# Crystals of space group P4/mmm that contain fluorine: band gap, density and mean nearest-neighbour distance

Calculations with r2SCAN+D3(BJ), run in GPAW, supplied the band gap, density and mean nearest-neighbour distance of the 8 crystals of space group P4/mmm that contain fluorine collected in the table below. The mean atomic mass listed in the table is not a result of the calculations. It follows directly from the chemical formula.

| crystal | band gap (eV) | mean atomic mass (u) | density (g/cm³) | mean nearest-neighbour distance (Å) |
|---|---|---|---|---|
| Na2HF | 4.335 | 16.5 | 2.185 | 2.32 |
| K2CdCl2F2 | 4.125 | 42.8 | 2.839 | 2.52 |
| CsNaF2 | 4.662 | 48.5 | 3.688 | 2.79 |
| CsKF2 | 5.773 | 52.5 | 3.733 | 2.85 |
| Cs2CdCl2F2 | 4.090 | 69.6 | 4.076 | 2.63 |
| CsAgF2 | 1.950 | 69.7 | 5.520 | 2.73 |
| CsTlF2 | 3.373 | 93.8 | 6.472 | 2.88 |
| CsPbIF2 | 2.353 | 101.0 | 5.266 | 2.84 |

There is a general trend linking the two properties. Crystals whose mean atomic mass is higher mostly have a density that is higher too. CsPbIF2 and CsAgF2 go against the tendency: CsPbIF2 has the higher mean atomic mass of the two (101.0 u against 69.7 u), while its density is lower (5.266 g/cm³ against 5.520 g/cm³). At first sight it seems odd that CsPbIF2 is the less dense of the two, since its atoms are heavier than those of CsAgF2. The explanation lies in space: each atom of CsPbIF2 takes up 31.850 Å³ on average, against 20.965 Å³ for CsAgF2, and that more than offsets the extra mass. Of all the crystals listed, CsTlF2 has the highest density, namely 6.472 g/cm³, and Na2HF the lowest, namely 2.185 g/cm³.